For 13 crystals that contain oxygen, the maximum zone-centre phonon frequency without LO shift and volume per atom were computed at the PET-OMat-S level in UPET and are listed here.

```
crystal	structure	max. phonon at Γ, no LO shift (cm⁻¹)	volume per atom (Å³)
Ba2LaNbO6	Fm-3m	768.4	16.92
KYO2	R-3m	459.7	16.40
Na3BiO4	Cmmm	530.4	13.58
Cu2O	Pn-3m	617.4	13.09
Ta3NbO8	P2/m	705.0	12.07
In2NiO4	I4/mmm	724.1	11.89
NbMn2MoO8	Pm	737.7	11.60
HfNbO4	Pc	684.6	11.54
TiVO3	cubic perovskite	584.0	11.47
CrGa2O4	spinel	645.4	11.35
HfTi5O6	P-6	570.5	10.87
LaAl2FeO6	R32	737.1	10.45
LiNi2AgO4	P2/m	514.1	9.90
```

Of the crystals in the table, Ba2LaNbO6 had the highest maximum zone-centre phonon frequency without LO shift (768.4 cm⁻¹) and KYO2 the lowest maximum zone-centre phonon frequency without LO shift (459.7 cm⁻¹). We found no clear connection between the volume per atom and the maximum zone-centre phonon frequency without LO shift of these crystals. Averaged over the 4 crystals that contain niobium, the maximum zone-centre phonon frequency without LO shift was 723.9 cm⁻¹. For the remaining crystals the mean was 598.1 cm⁻¹.